Calculated defect formation energy and gap between filled and empty levels for 10 point defects in crystals that contain sulfur follow. Method: PBE, program: ABINIT 10.8.3.

| crystal | crystal structure | defect | defect formation energy (eV) | gap between filled and empty levels (eV) |
|---|---|---|---|---|
| CsLiSO4 | P6_3 | O interstitial, cell of 29 atoms | 2.00 | 3.78 |
| Zn3CS | R32 | S vacancy, cell of 29 atoms | 2.95 | 1.00 |
| Sn4SeS7 | R3m | S-on-Sn antisite (next to 6 S), cell of 24 atoms | 2.98 | 0.95 |
| Al5CuS8 | F-43m | S vacancy (next to 3 Al and 1 Cu), cell of 27 atoms | 3.78 | 0.81 |
| AlGaIn2S6 | R3 | Ga-on-In antisite (site 2 of 2), cell of 30 atoms | 0.07 | 0.57 |
| CdHgSeS | R3m | Cd interstitial, cell of 29 atoms | 1.01 | 0.37 |
| SnPb2TeS2 | P3m1 | S-on-Sn antisite, cell of 24 atoms | 1.77 | 0.27 |
| BaPbSeS | R3m | Pb vacancy, cell of 27 atoms | 3.25 | 0.00 |
| ZnAl2S4 | spinel | F interstitial, cell of 29 atoms | −0.21 | 0.00 |
| Zn5CdSe2S4 | P3m1 | Cd-on-S antisite (site 4 of 4), cell of 36 atoms | 4.43 | 0.00 |

Within these crystals, defect formation energy says little about gap between filled and empty levels. The defects are treated as neutral, with energies for atom exchange against the pure elements.